How silicon-doped crystals compare: distance to the site's neighbours, change in volume per atom and maximum gap near the Fermi level

The table lists 7 silicon-doped crystals. For each one it gives the distance to the site's neighbours, change in volume per atom and maximum gap near the Fermi level. All values were calculated with PBE in the unnamed plane-wave code.

```
crystal     crystal structure                                                                defect  mean distance to neighbours (Å)  change in volume (%)  max. gap near the Fermi level (eV)
AlGaSbAs                  R3m  Si-doped, +0.8% biaxial strain in the (0001) plane, cell of 28 atoms                            2.474                   0.2                                0.41
GaP                  wurtzite                                            Si-doped, cell of 36 atoms                            2.387                   0.4                                1.11
Ca2Be4As3P                 Cm                                            Si-doped, cell of 50 atoms                            2.278                  -0.2                                0.51
Sc3InN4                  C2/m                                            Si-doped, cell of 32 atoms                            2.081                  -2.6                                0.79
MgAl2O4                  Imma                                            Si-doped, cell of 28 atoms                            1.862                   1.0                                3.88
LaYAl2O6                 Imm2                                            Si-doped, cell of 40 atoms                            1.823                  -0.9                                4.12
GaBO3                    R-3c                                            Si-doped, cell of 40 atoms                            1.668                   3.4                                3.37
```

Si-doped AlGaSbAs has the largest distance to the site's neighbours in the table, at 2.474 Å. Si-doped GaBO3 has the smallest, at 1.668 Å. Crystals with a larger maximum gap near the Fermi level mostly have a smaller distance to the site's neighbours. The rule is not strict, though.

The tendency does not hold for Si-doped GaP and Si-doped Ca2Be4As3P. With 1.11 eV against 0.51 eV, Si-doped GaP has the larger maximum gap near the Fermi level, but with 2.387 Å against 2.278 Å, its distance to the site's neighbours is larger. 3 crystals in the table contain oxygen. Their mean distance to the site's neighbours is 1.784 Å. For the rest, it is 2.305 Å.